Table of Poisson's ratio and elastic constant C12 for crystals that contain indium

Listed here are 9 crystals that contain indium with their Poisson's ratio and elastic constant C12. These are calculated values, obtained with PET-MAD-S 1.6 in UPET 0.3.1, not measurements. The mean atomic mass listed here follows from the formula alone and is not an output of the calculations.

```
crystal,Poisson's ratio,C12 (GPa),mean atomic mass (u)
InCuAuSn (P3m1),0.3940,79.7,123.51
VInPb2O6 (P4/mmm),0.3686,118.8,67.62
InCu4Sn (F-43m),0.3569,84.5,81.29
InCuSe2 (P3m1),0.3495,47.6,84.08
In4Sb3As (P-43m),0.3053,37.1,112.44
AlIn2Sb3 (P-3m1),0.3037,33.3,103.65
La3InC (Pm-3m),0.2709,41.8,108.71
SrInN (P4_2/mmc),0.2577,57.4,72.15
Li2AlIn (Heusler),0.2570,36.3,38.92
```

As a rule, crystals with a higher elastic constant C12 also have a higher Poisson's ratio, though the tendency is not strict. SrInN and In4Sb3As show an exception. The elastic constant C12 is higher for SrInN (57.4 GPa, against 37.1 GPa for In4Sb3As), yet the Poisson's ratio of SrInN is lower: 0.2577 against 0.3053. The highest elastic constant C12 in the table belongs to VInPb2O6 (118.8 GPa). The lowest elastic constant C12 belongs to AlIn2Sb3 (33.3 GPa).